**Crystals that contain lead: formation energy and mean nearest-neighbour distance**

We calculated the formation energy and mean nearest-neighbour distance of 12 crystals that contain lead with PET-OMat-S. The calculations were run in UPET. The results are in the table. The mean atomic mass follows from the formula alone. It is not a result of the calculations.

| crystal | structure | mean atomic mass (u) | formation energy (eV/atom) | mean nearest-neighbour distance (Å) |
|---|---|---|---|---|
| Si3Pb2C5 | C2 | 55.9 | 0.492 | 1.9742 |
| Si5Ge6Pb | P3m1 | 65.3 | 0.114 | 2.4510 |
| GeSnPb2Cl8 | Pm | 74.1 | -1.200 | 2.6921 |
| Sn2Pb3S5 | C2/m | 101.9 | -0.499 | 2.9311 |
| Hg2Pb3SeS4 | R3m | 123.0 | -0.306 | 2.9167 |
| CaPb | P4/mmm | 123.6 | -0.527 | 3.4536 |
| Ge5SnPb4 | I-4 | 131.1 | 0.213 | 2.7431 |
| GePbI4 | C2/m | 131.2 | -0.429 | 3.1635 |
| ScTaPd2Pb2 | R3m | 142.2 | -0.267 | 2.7343 |
| SnPb4Te5 | R-3m | 158.6 | -0.388 | 3.2638 |
| Ca3LaPb8 | P-4m2 | 159.7 | -0.223 | 3.1836 |
| ZnPb3 | Fm-3m | 171.7 | 0.128 | 3.3513 |

The mean atomic mass and the mean nearest-neighbour distance tend to rise together. A crystal with a higher mean atomic mass usually has a larger mean nearest-neighbour distance too. ScTaPd2Pb2 and Sn2Pb3S5 go against this trend. The mean atomic mass of ScTaPd2Pb2 is higher (142.2 u against 101.9 u). But its mean nearest-neighbour distance is smaller (2.7343 Å against 2.9311 Å). CaPb has the largest mean nearest-neighbour distance in the table, at 3.4536 Å. Si3Pb2C5 has the smallest mean nearest-neighbour distance, at 1.9742 Å.